This table holds the minimum direct gap, density and volume per atom of 11 crystals of space group Cmc2_1, calculated with r2SCAN in VASP.

```
crystal	minimum direct gap (eV)	density (g/cm³)	volume per atom (Å³)
GeSnSe2	0.47	5.56	26.095
HfSi2C3	0.55	6.36	11.789
Ga2InAs3	0.63	5.41	24.502
Cd3TeS2	1.44	5.16	28.376
Ga2InP3	1.51	4.37	21.964
Ba2YInSe5	1.62	5.30	30.394
NaCuO2	1.70	4.18	11.765
MgCd2Te3	1.77	5.03	34.752
MgCd2S3	2.30	3.91	24.454
CuSi2N3	3.09	4.26	10.518
LiGe2N3	3.47	4.78	11.237
```

On the whole, the density is lower where the minimum direct gap is larger. LiGe2N3 and NaCuO2 go against this. LiGe2N3 has the larger minimum direct gap of the two, 3.47 eV compared with 1.70 eV, but its density, 4.78 g/cm³, is higher than the 4.18 g/cm³ of NaCuO2. HfSi2C3 has the highest density in the table, 6.36 g/cm³, and MgCd2S3 has the lowest density, 3.91 g/cm³.